## Calculated values of densities for a set of crystals that contain fluorine

For this table we calculated the densities of 6 crystals that contain fluorine, using revPBE as implemented in VASP. The mean atomic mass is not a calculated result. It follows directly from the formula.

| crystal | structure | density (g/cm³) | mean atomic mass (u) |
|---|---|---|---|
| ScF3 | ReO3 type | 2.451 | 25.49 |
| KFeF3 | cubic perovskite | 3.351 | 30.39 |
| MnF2 | rutile | 3.643 | 30.98 |
| GaF | zinc blende | 3.071 | 44.36 |
| CdF2 | fluorite | 5.826 | 50.14 |
| PbF2 | fluorite | 7.297 | 81.73 |

Looking at mean atomic mass and density side by side, most crystals with a higher mean atomic mass also show a higher density. One exception is GaF. Its mean atomic mass is higher than that of KFeF3 (44.36 u against 30.39 u), yet its density is lower (3.071 g/cm³ against 3.351 g/cm³). Although its atoms are heavier, GaF is the less dense of the two because they take up more room, 23.99 Å³ per atom against 15.06 Å³ for KFeF3. Among the crystals in the table, PbF2 has the highest density at 7.297 g/cm³, and ScF3 has the lowest at 2.451 g/cm³.